Results for films with (110) faces: work function and surface energy

The table below lists the work function and surface energy of 8 films with (110) faces, as they were calculated with optB88-vdW in CP2K.

| crystal | crystal structure | film | work function (eV) | surface energy (J/m²) |
|---|---|---|---|---|
| SnS2(110) | Pa-3 | 6.8 Å | 5.33 | 0.11 |
| NaBi(110) | P4/mmm | 4.9 Å | 3.36 | 0.35 |
| In(110) | bcc | 10.8 Å | 3.95 | 0.43 |
| AlNi(110) | CsCl type | 16.4 Å | 5.01 | 1.67 |
| TiZn(110) | CsCl type | 6.6 Å | 4.47 | 1.94 |
| PtW(110) | P4/mmm | 11.6 Å | 4.94 | 2.87 |
| TiMoN(110) | I4_1md | 7.4 Å | 3.73 | 2.90 |
| TaC(110) | rock salt | 9.5 Å | 4.35 | 3.58 |

No clear relation between the surface energy and the work function appeared in this table.